The table below lists the Debye temperature, lattice parameter b, density and lattice parameter a of 15 crystals of space group Immm that contain carbon, calculated with PET-OMat-S in UPET 0.3.1.

```
crystal	elastic Debye temperature (K)	b (Å)	density (g/cm³)	a (Å)
Ta3NiC4	506.14	4.45	12.938	3.194
Ta6NbC7	537.68	4.48	13.309	3.169
HfTa2C3	541.32	4.53	13.756	3.200
Ta2NbC3	560.85	4.49	12.023	3.171
Hf2NbC3	573.04	4.59	11.104	3.245
Hf2VC3	580.87	4.52	10.774	3.179
Ta2VC3	581.19	4.40	11.709	3.112
Nb3CN2	634.39	4.43	7.831	3.150
Li3NiC4	654.47	4.22	2.617	3.469
Zr3CN2	658.25	4.63	6.975	3.280
Mg3NiC4	687.34	4.33	3.460	3.356
V3CN2	782.06	4.10	6.007	2.928
Ti5CN4	877.68	4.27	5.245	3.020
Ti3CN2	902.99	4.27	5.182	3.028
Ti2VC3	913.28	4.27	5.182	3.019
```

The Debye temperature ranged from 506.14 K for Ta3NiC4 to 913.28 K for Ti2VC3. There was a general trend in the table for the density to be lower when the Debye temperature was higher. An exception to this was found in Ti5CN4 compared with Li3NiC4: 877.68 K against 654.47 K for the Debye temperature, which is higher for Ti5CN4, but 5.245 g/cm³ against 2.617 g/cm³ for the density, which is higher for Ti5CN4. HfTa2C3 and Ta3NiC4 also went against the trend: HfTa2C3 had the higher Debye temperature (541.32 K against 506.14 K), yet its density was higher than that of Ta3NiC4 (13.756 g/cm³ against 12.938 g/cm³). For the 3 crystals that contain titanium, the mean Debye temperature came to 897.98 K, compared with 608.13 K for the others.